The table summarizes the mean nearest-neighbour distance and surface energy computed for 10 films with (11-20) faces that contain silicon, using the PET-OMAD-S method as implemented in UPET 0.3.1.

```
crystal,crystal structure,film,mean nearest-neighbour distance (Å),surface energy (J/m²)
HfTiSi2(11-20),R-3m,7.6 Å,2.60,2.1
HfSi(11-20),NiAs type,7.5 Å,2.62,1.8
TaSiC2(11-20),P3m1,6.4 Å,1.90,2.2
CdSiCS(11-20),P3m1,8.3 Å,2.04,0.5
BaSi2(11-20),CdI2 type,6.1 Å,2.74,0.6
Al4SiC2(11-20),R-3m,5.3 Å,2.02,1.4
MoSiC2(11-20),R3m,9.3 Å,1.88,2.1
HfSiC2(11-20),R3m,11.5 Å,1.94,1.4
MoSi3C4(11-20),P3m1,7.8 Å,1.85,2.4
WSiC2(11-20),P3m1,9.3 Å,1.89,2.1
```

The mean nearest-neighbour distances range from 1.85 Å for MoSi3C4(11-20) to 2.74 Å for BaSi2(11-20). As a general tendency, crystals whose surface energy is higher have a smaller mean nearest-neighbour distance. One counterexample is found in HfTiSi2(11-20), whose surface energy is higher than that of HfSiC2(11-20) (2.1 J/m² against 1.4 J/m²) while its mean nearest-neighbour distance is larger (2.60 Å against 1.94 Å).